Below are the calculated mean nearest-neighbour distance, formation energy and density of 11 crystals that contain silicon. All values were obtained with SevenNet-0 in SevenNet.

| crystal | mean nearest-neighbour distance (Å) | formation energy (eV/atom) | density (g/cm³) |
|---|---|---|---|
| NiPtSiGe (P4mm) | 2.473 | -0.378 | 10.4 |
| Co4SiGe (P-6m2) | 2.327 | -0.275 | 8.4 |
| ZrHfSi4 (P2/c) | 2.596 | -0.569 | 6.5 |
| SiSn3O8 (Pmmm) | 1.967 | -1.789 | 6.2 |
| CrSi (P2_13) | 2.344 | -0.397 | 5.5 |
| YFeSi (P4/nmm) | 2.520 | -0.676 | 5.4 |
| MgCu2SiO4 (P-3m1) | 1.851 | -1.377 | 4.6 |
| Si2GeSn2 (R3m) | 2.556 | 0.131 | 4.5 |
| Si5Ge7 (Cm) | 2.407 | -0.017 | 4.1 |
| HfSi2O6 (C222) | 1.665 | -3.009 | 3.5 |
| TiSiO4 (P6_3) | 1.662 | -2.960 | 1.9 |

At 0.131 eV/atom, the formation energy of Si2GeSn2 is the highest in the set. That of HfSi2O6, -3.009 eV/atom, is the lowest. As a rule, though with exceptions, the crystals with a higher formation energy also have a larger mean nearest-neighbour distance. The tendency does not hold for Co4SiGe and YFeSi. The formation energy of Co4SiGe is higher, -0.275 eV/atom against -0.676 eV/atom, but its mean nearest-neighbour distance, 2.327 Å, is smaller than that of YFeSi, 2.520 Å. The 4 crystals that contain oxygen have a mean formation energy of -2.284 eV/atom, the others one of -0.312 eV/atom.